**A table of band gaps for crystals that contain potassium**

For 9 crystals that contain potassium, the following table gives the band gaps as calculated with WC in Elk 10.4.9. Before these calculations, all structures were relaxed with PBEsol. Unlike the other columns, the mean atomic mass needs no calculation: it comes straight from the formula. Band gaps calculated with WC are usually smaller than measured ones.

| crystal | band gap (eV) | mean atomic mass (u) |
|---|---|---|
| K2HF (P4/mmm) | 3.973 | 25 |
| KCaF3 (cubic perovskite) | 6.364 | 27 |
| KF (rock salt) | 6.317 | 29 |
| KNbO3 (R3m) | 2.346 | 36 |
| K3P (P6_3/mmc) | 0.270 | 37 |
| KBaF3 (cubic perovskite) | 4.496 | 47 |
| KSr2AsCl2 (P-6m2) | 0.597 | 60 |
| K4AgAuP2 (C2/m) | 0.977 | 65 |
| KHgAs (P6_3/mmc) | 0.000 | 105 |

As a rule of thumb, the band gap tends to be smaller where the mean atomic mass is higher. There are exceptions. KF goes against this: its mean atomic mass is higher than that of K2HF (29 u against 25 u), yet its band gap is larger (6.317 eV against 3.973 eV). Looking down the band gap column, the largest value belongs to KCaF3 (6.364 eV) and the smallest to KHgAs (0.000 eV).